**Point defects in crystals that contain sulfur: distance to the site's neighbours, maximum atomic spin moment and density of states near the Fermi level**

The distance to the site's neighbours, maximum atomic spin moment and density of states near the Fermi level shown here for 15 point defects in crystals that contain sulfur are calculated values. VASP 6.6.1 was used, with rev-vdW-DF2 as the method.

```
crystal    crystal structure                      defect  mean distance to neighbours (Å)  max. spin moment of an atom (μB)  DOS within 0.4 eV of the Fermi level (states/eV per atom)
ZrVSe2S2               P-3m1   P-doped, cell of 24 atoms                             2.58                              1.10                                                      0.469
Pt4Se5S3                P3m1  Fe-doped, cell of 36 atoms                             2.40                              0.76                                                      0.278
NbVSe2S2                P3m1  Br-doped, cell of 24 atoms                             2.73                              0.79                                                      0.647
TiPtS4                 P-3m1  Fe-doped, cell of 24 atoms                             2.35                              1.40                                                      0.303
Pt3Se5S                 P3m1  Cr-doped, cell of 36 atoms                             2.49                              2.81                                                      0.225
VMoS4                  P-6m2  Fe-doped, cell of 24 atoms                             2.29                              0.01                                                      0.186
VWS4                   P-6m2  Fe-doped, cell of 24 atoms                             2.30                              0.00                                                      0.188
Pt3SeS5                 P3m1                    8.33% Fe                             2.30                              1.12                                                      0.210
TiPtSe2S2              P-3m1   V-doped, cell of 24 atoms                             2.45                              1.48                                                      0.412
HfVS4                  P-3m1  Nb-doped, cell of 24 atoms                             2.48                              1.23                                                      0.374
TiMoTeS3                P3m1  Sb-doped, cell of 24 atoms                             2.50                              0.14                                                      0.428
VSnSe2S2               P-3m1  In-doped, cell of 24 atoms                             2.59                              1.08                                                      0.512
NbW2MoS8                Pmm2  Fe-doped, cell of 24 atoms                             2.34                              1.36                                                      0.402
TiMoTe2S2              P-6m2   W-doped, cell of 24 atoms                             2.72                              0.17                                                      0.633
VS2                 P6_3/mmc  Ta-doped, cell of 24 atoms                             2.43                              0.75                                                      0.536
```

When the maximum atomic spin moment and the distance to the site's neighbours are compared across the table, no consistent relation is found. Among the listed crystals, the maximum atomic spin moment is largest for Cr-doped Pt3Se5S, at 2.81 μB, and smallest for Fe-doped VWS4, at 0.00 μB. The 5 crystals that contain platinum have a mean maximum atomic spin moment of 1.51 μB, the others one of 0.66 μB.